Here we have 12 films with (0001) faces, and for each one the table lists the minimum direct gap and ionisation energy, all calculated with PBE0@PBE in GPAW 26.7.0. Before any of these calculations, the crystal structures had been relaxed with PBEsol, which is another method.

```
crystal         crystal structure                    film  minimum direct gap (eV)  ionisation energy (eV)
Al2O3(0001)                  R-3c                  10.8 Å                     7.28                    8.31
Al3GaO6(0001)                   –  9 Å, Ga at the surface                     6.51                    8.10
SiO2(0001)                 P3_121                   5.5 Å                     6.29                   10.01
AlGaO3(0001)                  R-3                   8.8 Å                     6.28                    8.35
SnO2(0001)                 P3_121                  10.4 Å                     4.08                    9.09
GaInO3(0001)                  R-3                   4.7 Å                     3.74                    6.96
Si3N4(0001)                P6_3/m                   4.4 Å                     3.58                    7.13
In2O3(0001)                  R-3c                   9.7 Å                     3.52                    8.10
Rh2O3(0001)                  R-3c                   9.2 Å                     2.47                    6.43
In2S3(0001)                  R-3c                  11.7 Å                     2.39                    7.77
Ba3GaN3(0001)              P6_3/m                  11.4 Å                     2.32                    3.88
CaMg2Bi2(0001)              P-3m1                  15.2 Å                     1.81                    4.40
```

On the whole, minimum direct gap and ionisation energy go up together, in the sense that crystals whose minimum direct gap is larger mostly have a higher ionisation energy. Take Al3GaO6(0001) and SnO2(0001), though. The minimum direct gap of Al3GaO6(0001) is larger, 6.51 eV to 4.08 eV, but its ionisation energy, at 8.10 eV, is lower than the 9.09 eV of SnO2(0001). Look also at Al2O3(0001) and SiO2(0001). With 7.28 eV against 6.29 eV, Al2O3(0001) has the larger minimum direct gap, but its ionisation energy of 8.31 eV is lower than the 10.01 eV of SiO2(0001), so this pair breaks the tendency as well.